# A look at point defects in crystals that contain gold through their maximum gap near the Fermi level, maximum atomic spin moment and distance to the site's neighbours

Here are 6 point defects in crystals that contain gold, each with its maximum gap near the Fermi level, maximum atomic spin moment and distance to the site's neighbours as calculated by PBEsol. The calculations were run in the unnamed plane-wave code.

```
crystal     crystal structure                      defect  max. gap near the Fermi level (eV)  max. spin moment of an atom (μB)  mean distance to neighbours (Å)
Cs4AgAu3O4               Fmm2  Pb-doped, cell of 36 atoms                               1.011                             0.047                             2.21
CsAuO                  I4/mmm                     8.33% F                               0.759                             0.136                             2.67
AlAuAsBr                   Cc  Si-doped, cell of 32 atoms                               0.750                             0.185                             2.58
KAuS                     Cmcm   P-doped, cell of 24 atoms                               1.316                             0.253                             2.29
LiAuF6                    R-3  Cd-doped, cell of 32 atoms                               1.391                             0.391                             2.06
Zr2AuIrSn2                R3m  Fe-doped, cell of 24 atoms                               0.907                             0.734                             2.65
```

On the whole, the distance to the site's neighbours and the maximum gap near the Fermi level move in opposite directions: where the distance to the site's neighbours is larger, the maximum gap near the Fermi level is usually smaller. Compare CsAuO with 8.33% F and Si-doped AlAuAsBr: the distance to the site's neighbours is larger for CsAuO with 8.33% F (2.67 Å, against 2.58 Å), while the maximum gap near the Fermi level is larger (0.759 eV, against 0.750 eV). No crystal here exceeds Cd-doped LiAuF6 in maximum gap near the Fermi level, which reaches 1.391 eV, and none falls below Si-doped AlAuAsBr, at 0.750 eV.